Listed below are 8 crystals that contain antimony with their elastic constant C33 and volume per atom, all calculated with PET-OMat-S+D3(BJ) in UPET 0.3.1.

```
crystal        structure  C33 (GPa)  volume per atom (Å³)
BiSbI6               R-3      17.86                  41.2
BiSbI6                R3      17.84                  41.2
BiSbTe3              R3m      41.89                  32.9
Ga4In3Sb7            R3m      83.38                  31.5
Ga3InSb4           P-4m2      68.93                  30.3
Ga4In4Sb4As3P       P3m1     112.68                  28.3
Al4Ga2Sb4AsP        P3m1     117.02                  26.3
Sb2S3               R-3m      44.23                  23.9
```

The 3 crystals that contain bismuth have a mean volume per atom of 38.4 Å³, the others one of 28.1 Å³. In general, a larger volume per atom goes with a lower elastic constant C33 in this table. For Ga4In3Sb7 (volume per atom 31.5 Å³, elastic constant C33 83.38 GPa) and Sb2S3 (volume per atom 23.9 Å³, elastic constant C33 44.23 GPa), the tendency fails: the larger volume per atom belongs to Ga4In3Sb7, yet its elastic constant C33 is higher.